The table lists minimum optical phonon frequency, Young's modulus and formation energy for 19 crystals of three elements, calculated with SevenNet-0+D3(BJ) in SevenNet 0.13.0. The mean atomic mass is not a calculated result but follows from the formula.

```
crystal,structure,min. optical phonon at Γ (cm⁻¹),Young's modulus (GPa),mean atomic mass (u),formation energy (eV/atom)
TiSiO4,I4_1md,153.8,341,23,-2.86
Sc3Al2N5,C2/m,82.9,331,26,-1.75
LiNbO3,R3c,135.4,130,30,-2.55
Sc5GaN6,C2/m,130.8,298,32,-1.81
Sr3Ca2O5,C2/m,108.8,143,42,-2.97
TiNiSi,half-Heusler,233.2,119,45,-0.74
AlGa4P5,R3m,46.2,73,46,-0.44
Ga5In2N7,I-4m2,71.2,188,48,-0.41
RbKS,P4/nmm,51.1,25,52,-1.15
LiBiO3,R-3c,-182.4,133,53,-1.30
Ga7InS8,P3m1,14.1,41,54,-0.70
HfNbO4,C2/m,81.8,111,56,-2.94
Bi3As5O12,P1,18.4,23,60,-1.26
GaIn4P5,R3m,39.2,69,68,-0.19
HfPtS4,P2/m,42.5,44,84,-1.00
GeSn2Se6,C2/m,36.3,28,87,-0.36
In3As2P,I-4m2,51.6,58,88,-0.17
Sb4Te3S3,C2/m,-89.0,30,97,-0.19
CdHg4S5,I-4m2,15.2,23,108,-0.30
```

A higher mean atomic mass generally goes with a lower minimum optical phonon frequency in this set. The trend does not hold for In3As2P and LiBiO3. With 88 u against 53 u, the mean atomic mass of In3As2P is higher, while its minimum optical phonon frequency, 51.6 cm⁻¹ against -182.4 cm⁻¹, is higher. LiBiO3 and Ga7InS8 have nearly the same mean atomic mass (53 u and 54 u) but clearly different minimum optical phonon frequency (-182.4 cm⁻¹ and 14.1 cm⁻¹). The minimum optical phonon frequency is highest for TiNiSi, at 233.2 cm⁻¹, and lowest for LiBiO3, at -182.4 cm⁻¹. Where the table gives a negative phonon frequency, the frequency is imaginary and the structure is not stable in this form.